Minimum direct gap, density and mean nearest-neighbour distance of crystals that contain iron

Calculations with rSCAN in GPAW 26.7.0 give the minimum direct gap, density and mean nearest-neighbour distance shown here. The set holds 6 crystals that contain iron.

<table>
<tr><th>crystal</th><th>structure</th><th>minimum direct gap (eV)</th><th>density (g/cm³)</th><th>mean nearest-neighbour distance (Å)</th></tr>
<tr><td>TiFe2Sn</td><td>Heusler</td><td>0.401</td><td>8.6</td><td>2.595</td></tr>
<tr><td>VFeBi</td><td>half-Heusler</td><td>1.212</td><td>10.2</td><td>2.552</td></tr>
<tr><td>VFeSb</td><td>half-Heusler</td><td>1.214</td><td>8.0</td><td>2.491</td></tr>
<tr><td>VFeP</td><td>half-Heusler</td><td>1.229</td><td>6.1</td><td>2.300</td></tr>
<tr><td>NbFeSb</td><td>half-Heusler</td><td>1.380</td><td>8.7</td><td>2.563</td></tr>
<tr><td>NbFeBi</td><td>half-Heusler</td><td>1.487</td><td>10.8</td><td>2.617</td></tr>
</table>

Look at mean nearest-neighbour distance and density side by side. A larger mean nearest-neighbour distance usually comes with a higher density. Not every crystal fits. TiFe2Sn has a larger mean nearest-neighbour distance than VFeBi (2.595 Å against 2.552 Å), but a lower density (8.6 g/cm³ against 10.2 g/cm³).